**Sulfur vacancies: maximum shift of a host atom and outward shift of the neighbours**

For 7 sulfur vacancies, the maximum shift of a host atom and outward shift of the neighbours were calculated with PET-OMat-S+D3(BJ) using UPET 0.3.1, and the results are collected in the table below.

| crystal | crystal structure | defect | max. shift of a host atom (Å) | mean outward shift of neighbours (Å) |
|---|---|---|---|---|
| NbS2Cl2 | C2/m | S vacancy (site 1 of 2), cell of 29 atoms | 1.1 | -1.089 |
| Zn3Se2S | P3m1 | S vacancy, cell of 23 atoms | 0.8 | -0.205 |
| Ga2SeS | P-6m2 | S vacancy, cell of 31 atoms | 0.2 | -0.209 |
| Ga3InS4 | P3m1 | S vacancy (site 4 of 4), cell of 31 atoms | 0.2 | -0.199 |
| BeS | zinc blende | S vacancy, cell of 53 atoms | 0.1 | -0.139 |
| ZrSnSeS3 | P3m1 | S vacancy (site 2 of 3), cell of 23 atoms | 0.1 | 0.074 |
| HfSeS | P-3m1 | S vacancy, cell of 23 atoms | 0.1 | 0.066 |

The outward shift of the neighbours ranges from -1.089 Å for the S vacancy in NbS2Cl2 up to 0.074 Å for the S vacancy in ZrSnSeS3. As a rule, though not without exceptions, the crystals with a larger outward shift of the neighbours are those with a smaller maximum shift of a host atom. The S vacancy in Zn3Se2S and the S vacancy in Ga2SeS illustrate an exception: the outward shift of the neighbours of the S vacancy in Zn3Se2S (-0.205 Å) is larger than that of the S vacancy in Ga2SeS (-0.209 Å), but the maximum shift of a host atom of the S vacancy in Zn3Se2S (0.8 Å) is larger than that of the S vacancy in Ga2SeS (0.2 Å). The maximum shifts of a host atom of the S vacancy in Zn3Se2S and the S vacancy in Ga2SeS, at 0.8 Å and 0.2 Å, are well apart, even though their outward shifts of the neighbours are nearly equal at -0.205 Å and -0.209 Å. The 4 crystals that contain selenium have a mean outward shift of the neighbours of -0.068 Å, against -0.476 Å for the rest.